This table contains the lattice parameter c, bulk modulus, formation energy and volume per atom of 6 crystals of space group P6_3/mcm. All values were obtained from calculations with PBEsol in the unnamed code.

| crystal | c (Å) | bulk modulus (GPa) | formation energy (eV/atom) | volume per atom (Å³) |
|---|---|---|---|---|
| W5Ge3 | 5.144 | 253.3 | 0.2389 | 15.101 |
| Zr5Sn3 | 5.730 | 114.3 | -0.6488 | 22.091 |
| Lu5Sn3 | 6.274 | 73.8 | -0.7097 | 25.373 |
| Th5Sb3 | 6.346 | 83.0 | -0.6987 | 29.449 |
| Th5Sn3 | 6.350 | 77.0 | -0.5111 | 29.926 |
| La5Pb3Br | 6.852 | 54.6 | -0.9162 | 30.959 |

Of the crystals in the table, La5Pb3Br has the largest volume per atom (30.959 Å³) and W5Ge3 the smallest (15.101 Å³). Sorting the table by volume per atom or by lattice parameter c yields an identical order of the crystals.